## Log entry: c/a ratio and bulk modulus of crystals of two elements

Below are the c/a ratio and bulk modulus for 7 crystals of two elements. I computed every value with PBEsol in the unnamed code.

```
crystal  structure   c/a  bulk modulus (GPa)
TaN         P6/mmm  0.56                 300
Al2Cu       I4/mcm  0.80                 109
MgO       P6_3/mmc  1.20                 130
W2C          P-3m1  1.54                 333
Ta2N         P-3m1  1.57                 288
GeTe           R3m  2.51                  44
TaP         I4_1md  3.41                 218
```

The c/a ratio does not follow the bulk modulus in any obvious way here.